Calculated ionisation energy and band gap of single layers

The table lists 8 single layers with their ionisation energy and band gap. All values were calculated with MS2 in VASP 6.6.1. Before these calculations, the structures had been relaxed with PBEsol.

| crystal | ionisation energy (eV) | band gap (eV) |
|---|---|---|
| CaZnBr4 | 7.548 | 3.91 |
| ZnCdBr4 | 7.295 | 4.02 |
| Sr2SbPSe6 | 6.296 | 2.14 |
| SrSbSe3 | 6.155 | 1.75 |
| BiSbS3 | 5.962 | 0.90 |
| SnO | 5.763 | 3.22 |
| BiSbSe3 | 5.615 | 0.76 |
| BiSbTe3 | 5.179 | 0.88 |

Of all crystals in the table, CaZnBr4 has the highest ionisation energy and BiSbTe3 the lowest. Crystals with a higher ionisation energy mostly have a larger band gap as well.

Compare SrSbSe3 with SnO. The ionisation energy is 6.155 eV for SrSbSe3 and 5.763 eV for SnO. The band gap is 1.75 eV for SrSbSe3 and 3.22 eV for SnO, so it is smaller for the crystal with the higher ionisation energy. Of the crystals in the table, 5 contain antimony. They average 5.841 eV in ionisation energy. The remaining crystals average 6.869 eV.